Calculated formation energies for crystals of space group Pm

This table covers 9 crystals of space group Pm. Its columns give the formation energies. The numbers come from PBE+D3(BJ) calculations run in GPAW. One column is different from the others. The mean atomic mass comes from the formula, not from the calculations.

```json
[
  {"crystal": "GaSb3Te4Se2", "mean atomic mass (u)": 110.33, "formation energy (eV/atom)": -0.18},
  {"crystal": "W3MoTe7S", "mean atomic mass (u)": 131.06, "formation energy (eV/atom)": -0.18},
  {"crystal": "Bi4Sb3AsTe6Se6", "mean atomic mass (u)": 125.78, "formation energy (eV/atom)": -0.25},
  {"crystal": "Bi4Sb4Te6SeS5", "mean atomic mass (u)": 116.39, "formation energy (eV/atom)": -0.30},
  {"crystal": "Sn4TeSe6S", "mean atomic mass (u)": 92.36, "formation energy (eV/atom)": -0.34},
  {"crystal": "TiSn3Se3S5", "mean atomic mass (u)": 66.77, "formation energy (eV/atom)": -0.65},
  {"crystal": "Ti2Sn2Te3S5", "mean atomic mass (u)": 73.02, "formation energy (eV/atom)": -0.70},
  {"crystal": "ReMo3Se4S4", "mean atomic mass (u)": 76.52, "formation energy (eV/atom)": -0.71},
  {"crystal": "Ta2W2Se3S5", "mean atomic mass (u)": 93.90, "formation energy (eV/atom)": -0.91}
]
```

Now compare the mean atomic mass with the formation energy. Crystals with a higher mean atomic mass mostly have a higher formation energy as well. This is a tendency, not a strict rule. Be careful with this trend. For Ta2W2Se3S5, the mean atomic mass is 93.90 u and the formation energy is −0.91 eV/atom. For TiSn3Se3S5, the mean atomic mass is 66.77 u and the formation energy is −0.65 eV/atom. Here the higher mean atomic mass comes with a formation energy that is lower.